## Films that contain oxygen: minimum direct gap, ionisation energy and electron affinity

Calculations with PBEsol in SIESTA 5.4.2 gave minimum direct gap, ionisation energy and electron affinity for 9 films that contain oxygen, as tabulated below. Before the calculations, each structure was relaxed with LDA.

| crystal | crystal structure | film | minimum direct gap (eV) | ionisation energy (eV) | electron affinity (eV) |
|---|---|---|---|---|---|
| LaTaO4(001) | P2_1/c | 7.6 Å | 4.043 | 5.575 | 1.6 |
| LaYSc2O6(010) | Cm | 3.4 Å | 3.121 | 4.939 | 1.9 |
| YTaO4(010) | P2/c | 10.7 Å | 4.303 | 7.443 | 3.2 |
| ZrSiO4(110) | I4_1/amd | 9.3 Å | 4.470 | 7.693 | 3.4 |
| ScInO3(10-11) | R-3 | 13.2 Å | 2.588 | 5.929 | 3.5 |
| Al2O3(001) | C2/m | 16.3 Å | 2.968 | 6.678 | 3.7 |
| LiNbO3(11-20) | R3c | 10.1 Å | 3.052 | 6.888 | 3.8 |
| TaNbO5(100) | Pmn2_1 | 3.8 Å | 2.773 | 6.481 | 3.8 |
| Au4S3O3(100) | C2 | 17.1 Å | 0.275 | 5.781 | 5.6 |

The table shows a tendency for minimum direct gap to be smaller where electron affinity is larger. Compare LiNbO3(11-20) and ScInO3(10-11): LiNbO3(11-20) has the larger electron affinity (3.8 eV, 3.5 eV), yet its minimum direct gap of 3.052 eV is larger than that of ScInO3(10-11), 2.588 eV. Values of minimum direct gap range from 0.275 eV for Au4S3O3(100) to 4.470 eV for ZrSiO4(110).